## Comparing maximum shift of a host atom and defect formation energy across point defects in crystals that contain yttrium

For 17 point defects in crystals that contain yttrium, the maximum shift of a host atom and defect formation energy were calculated with MACE-MPA-0. The calculations were done in MACE. The table shows the results.

| crystal | crystal structure | defect | max. shift of a host atom (Å) | defect formation energy (eV) |
|---|---|---|---|---|
| Y2Sc4O9 | R3 | Sc vacancy (5-fold site), cell of 59 atoms | 1.28 | 9.832 |
| YCuAs2 | P4/nmm | As interstitial, cell of 33 atoms | 1.13 | 2.594 |
| LaYTa2O8 | P2 | La interstitial, cell of 25 atoms | 1.08 | 3.765 |
| Y3InN4 | Pmmm | Cu interstitial, cell of 33 atoms | 0.81 | 3.670 |
| Y2Pd2Pb | P4/mbm | Pd interstitial, cell of 31 atoms | 0.63 | 0.470 |
| YSc4Al2N7 | Cm | Y-on-Sc antisite (site 2 of 4), cell of 42 atoms | 0.59 | 0.858 |
| YAlO3 | Pnma | Al-on-Y antisite, cell of 40 atoms | 0.49 | 3.389 |
| YB6 | Pm-3m | C interstitial, cell of 29 atoms | 0.45 | 2.981 |
| Y2HfTiO7 | Cm | Li interstitial, cell of 34 atoms | 0.30 | -0.688 |
| YMgBiSb | P4/nmm | Mg vacancy, cell of 31 atoms | 0.17 | -0.055 |
| LuYO3 | R32 | O vacancy (site 1 of 2), cell of 29 atoms | 0.15 | 6.525 |
| Ba2YInTe5 | Cmc2_1 | Ba vacancy (site 2 of 2), cell of 35 atoms | 0.12 | 4.773 |
| Y2InCu | P4/mmm | Cu vacancy, cell of 31 atoms | 0.06 | 0.923 |
| YSc | WC type | Y-on-Sc antisite, −2.4% biaxial strain in the (0001) plane, cell of 36 atoms | 0.05 | 0.144 |
| YTiSi | P4/nmm | Si vacancy, cell of 23 atoms | 0.05 | 3.289 |
| YB2 | P6/mmm | H interstitial, cell of 25 atoms | 0.05 | 0.160 |
| Y2Sc3InN6 | C2/m | In-on-Y antisite, cell of 24 atoms | 0.04 | 3.877 |

In this table, the defect formation energy and the maximum shift of a host atom are not clearly related. The maximum shift of a host atom ranges from 0.04 Å for the In-on-Y antisite in Y2Sc3InN6 to 1.28 Å for the Sc vacancy in Y2Sc4O9.

Two conditions apply to the defects. They are neutral. Their energies are taken relative to the pure elements, with which atoms are exchanged.